**Calculated effective hole mass and band gap for crystals that contain silicon**

Below are effective hole mass and band gap of 11 crystals that contain silicon. All values come from GFN1-xTB calculations in tblite. The underlying structures come from a prior relaxation with PBEsol.

| crystal | structure | hole mass (mₑ) | band gap (eV) |
|---|---|---|---|
| Si13Ge | Cm | 0.3 | 0.38 |
| Si6GeC7 | R3m | 0.9 | 2.24 |
| Si3N4 | P31c | 2.4 | 5.15 |
| Si9Ge | R3m | 0.3 | 0.35 |
| Si7Ge | R3m | 0.3 | 0.31 |
| Si5GeN8 | Pm | 1.7 | 4.93 |
| ZrSi4C5 | P3m1 | 1.2 | 1.05 |
| TiSi3C4 | P3m1 | 1.5 | 0.69 |
| Si4GeC5 | P3m1 | 0.8 | 2.45 |
| Si4SnC5 | R3m | 1.5 | 2.18 |
| Si4PbC5 | P3m1 | 1.6 | 1.90 |

Separating the 6 crystals that contain germanium gives a mean effective hole mass of 0.7 mₑ for them and 1.6 mₑ for the rest. Where the band gap is larger, the effective hole mass is mostly larger as well. One exception is Si4GeC5 compared with TiSi3C4: its band gap is larger (2.45 eV against 0.69 eV), but its effective hole mass is smaller (0.8 mₑ against 1.5 mₑ).